This table covers 8 films with (110) faces. For each crystal it gives the density of states near the Fermi level, maximum atomic spin moment and work function. The values come from calculations with LDA in SIESTA. The atomic positions and cells had already been relaxed with PBE.

| crystal | crystal structure | film | DOS within 0.2 eV of the Fermi level (states/eV per atom) | max. spin moment of an atom (μB) | work function (eV) |
|---|---|---|---|---|---|
| AlFe(110) | – | 8 Å, Al at the surface | 1.085 | 1.95 | 4.6 |
| MnCrTe2(110) | P4/mmm | 11.5 Å | 0.564 | 4.43 | 4.4 |
| MnFeNi2(110) | P4/mmm | 7.4 Å | 0.967 | 4.09 | 4.4 |
| Fe2CoNi(110) | P4/mmm | 4.1 Å | 0.876 | 2.90 | 4.9 |
| FeCoNi2B2(110) | Fmm2 | 3.6 Å | 0.888 | 2.64 | 4.6 |
| Fe2CoPd(110) | P4/mmm | 5.8 Å | 0.766 | 3.02 | 4.8 |
| MnAlAu2(110) | Heusler | 9.0 Å | 0.489 | 4.12 | 4.9 |
| CoRh(110) | P4/mmm | 3.8 Å | 1.954 | 1.83 | 4.9 |

Compare the density of states near the Fermi level with the maximum atomic spin moment. Where the density of states near the Fermi level is higher, the maximum atomic spin moment tends to be smaller. Compare MnFeNi2(110) with Fe2CoNi(110). MnFeNi2(110) has a density of states near the Fermi level of 0.967 states/eV per atom, Fe2CoNi(110) one of 0.876 states/eV per atom. Still, MnFeNi2(110) has a larger maximum atomic spin moment, with 4.09 μB against 2.90 μB. The density of states near the Fermi level ranges from 0.489 states/eV per atom for MnAlAu2(110) to 1.954 states/eV per atom for CoRh(110).